Table of change in volume per atom and distance to the site's neighbours for point defects in crystals that contain oxygen

For 13 point defects in crystals that contain oxygen, the change in volume per atom and distance to the site's neighbours given here come from PET-OMat-S calculations run in UPET.

| crystal | crystal structure | defect | change in volume (%) | mean distance to neighbours (Å) |
|---|---|---|---|---|
| Al2Ga2SnO8 | C2/m | 2.5% Cl | 1.989 | 2.427 |
| MnRh2O4 | spinel | Fe-doped, cell of 28 atoms | -0.460 | 2.083 |
| BaSnO3 | cubic perovskite | 14.3% Fe | -1.120 | 2.064 |
| TaNbO5 | Cm | Sn-doped, cell of 28 atoms | 0.223 | 2.074 |
| MgCO3 | R-3c | 12.5% B | 1.096 | 1.377 |
| YNbGe2O8 | I-4 | Si-doped, cell of 24 atoms | -1.771 | 1.688 |
| YAlO3 | R3 | 16.7% P | 9.083 | 2.632 |
| ZnCdSnO4 | Pmma | Bi-doped, cell of 28 atoms | 2.060 | 2.281 |
| GeO2 | P3_121 | 11.1% Ga | 0.243 | 1.848 |
| MgZnO2 | P3m1 | Cl-doped, cell of 48 atoms | 2.961 | 2.445 |
| Mg2SiSnO6 | R3 | Al-doped, cell of 40 atoms | 1.653 | 1.948 |
| Ta2O5 | Pmmn | 12.5% Zr | 1.570 | 2.095 |
| Sc2O3 | C2/m | F-doped, cell of 30 atoms | 0.203 | 2.249 |

Crystals with a larger change in volume per atom mostly have a larger distance to the site's neighbours as well, though not without exception. Al-doped Mg2SiSnO6 and F-doped Sc2O3 go against this tendency: Al-doped Mg2SiSnO6 has the larger change in volume per atom (1.653 % against 0.203 %), yet its distance to the site's neighbours is smaller (1.948 Å against 2.249 Å). The distance to the site's neighbours of YAlO3 with 16.7% P, 2.632 Å, is the largest distance to the site's neighbours listed, while that of MgCO3 with 12.5% B, 1.377 Å, is the smallest distance to the site's neighbours.